**Worked example: mean nearest-neighbour distance and Poisson's ratio of crystals that contain caesium**

The table below lists the mean nearest-neighbour distance and Poisson's ratio of 6 crystals that contain caesium, all calculated with r2SCAN+D3(BJ) in GPAW 26.7.0.

| crystal | structure | mean nearest-neighbour distance (Å) | Poisson's ratio |
|---|---|---|---|
| CsI | CsCl type | 3.96 | 0.2394 |
| CsCl | CsCl type | 3.55 | 0.2427 |
| CsPbI3 | cubic perovskite | 3.40 | 0.2960 |
| CsPbBr3 | cubic perovskite | 3.19 | 0.3104 |
| CsPbCl3 | cubic perovskite | 3.05 | 0.3170 |
| CsCl | rock salt | 3.47 | 0.3227 |

As a general tendency, where the Poisson's ratio is higher, the mean nearest-neighbour distance is smaller. Compare CsCl (rock salt) with CsPbBr3: CsCl (rock salt) has the higher Poisson's ratio, 0.3227 as against 0.3104, and yet its mean nearest-neighbour distance (3.47 Å) is larger than that of CsPbBr3 (3.19 Å).